The table covers 11 crystals that contain oxygen. Each row gives the volume per atom, band gap and transverse speed of sound as calculated with PBEsol in VASP.

| crystal | volume per atom (Å³) | band gap (eV) | transverse speed of sound (km/s) |
|---|---|---|---|
| AlInCO (P6_3mc) | 12.299 | 0.3 | 3.94 |
| Al2CO (P-4m2) | 11.129 | 0.9 | 5.49 |
| Ti2GeSnO8 (Immm) | 10.603 | 1.5 | 4.39 |
| Zn4SiGeO8 (P3m1) | 10.938 | 1.9 | 2.36 |
| YAl2Cu3O6 (C2/m) | 11.451 | 2.0 | 3.45 |
| Sr3HfTi2O9 (P-3m1) | 12.438 | 2.2 | 4.25 |
| Mg6TeSeO12 (R-3) | 10.718 | 2.6 | 4.21 |
| Sr3LiAsO6 (R-3c) | 12.947 | 3.0 | 3.41 |
| CsBrO3 (R3m) | 19.616 | 3.9 | 1.55 |
| BaMgC2O6 (R-3m) | 12.004 | 4.0 | 3.00 |
| Y2Hf2O7 (C2/m) | 15.899 | 4.3 | 2.22 |

There is a tendency for the transverse speed of sound to be lower where the band gap is larger. Mg6TeSeO12 has a larger band gap than Zn4SiGeO8 (2.6 eV vs. 1.9 eV), yet the transverse speed of sound of Mg6TeSeO12 is higher: 4.21 km/s vs. 2.36 km/s.

PBEsol band gaps are usually smaller than measured values. Not all of these crystals are necessarily possible to make, and calculations like these cannot decide that. Some exist only on paper.